For 7 crystals of space group Immm that contain platinum, the formation energy, mean nearest-neighbour distance and density below were computed with MACE-MPA-0 using MACE.

```
crystal	formation energy (eV/atom)	mean nearest-neighbour distance (Å)	density (g/cm³)
MnCo5NiPt	-0.0165	2.5506	10.5
Ni2Pt	-0.0678	2.5818	13.6
Fe3Pt2	-0.1587	2.6435	13.5
PtRu2	0.0271	2.6771	15.2
Pt2Ir	0.0755	2.7440	21.3
Pd3Pt2	-0.0271	2.7769	15.3
NbPt2	-0.7076	2.8090	16.4
```

Broadly, density and mean nearest-neighbour distance rise together, so a higher density usually means a larger mean nearest-neighbour distance. Ni2Pt goes against this: its density is higher than that of Fe3Pt2 (13.6 g/cm³ against 13.5 g/cm³), yet its mean nearest-neighbour distance is smaller (2.5818 Å against 2.6435 Å). The mean nearest-neighbour distance ranges from 2.5506 Å for MnCo5NiPt to 2.8090 Å for NbPt2.